Calculations with r2SCAN+D3(BJ), run in the unnamed plane-wave code, supply the gap between filled and empty levels, change in volume per atom and maximum atomic spin moment of the 9 germanium-doped crystals in the table.

| crystal | crystal structure | defect | gap between filled and empty levels (eV) | change in volume (%) | max. spin moment of an atom (μB) |
|---|---|---|---|---|---|
| MgSe | rock salt | Ge-doped, cell of 54 atoms | 0.00 | 0.399 | 0.75 |
| HfS3 | P2_1/m | Ge-doped, cell of 32 atoms | 0.30 | 0.800 | 0.58 |
| ZrZnN2 | P3m1 | Ge-doped, cell of 36 atoms | 0.47 | 3.070 | 0.26 |
| WSe2 | P6_3/mmc | Ge-doped, cell of 54 atoms | 0.15 | 0.998 | 0.21 |
| LaGaSe2O | Pca2_1 | Ge-doped, cell of 40 atoms | 0.34 | 0.258 | 0.17 |
| GaS | R-3m | Ge-doped, cell of 28 atoms | 0.22 | 1.069 | 0.17 |
| TiPBr | P3m1 | Ge-doped, cell of 27 atoms | 0.00 | -0.213 | 0.17 |
| Bi2O3 | P31c | Ge-doped, cell of 40 atoms | 1.08 | -0.481 | 0.14 |
| LuVO4 | I4_1/a | Ge-doped, cell of 24 atoms | 0.00 | 0.010 | 0.13 |

Knowing the change in volume per atom of a crystal here tells little about its gap between filled and empty levels.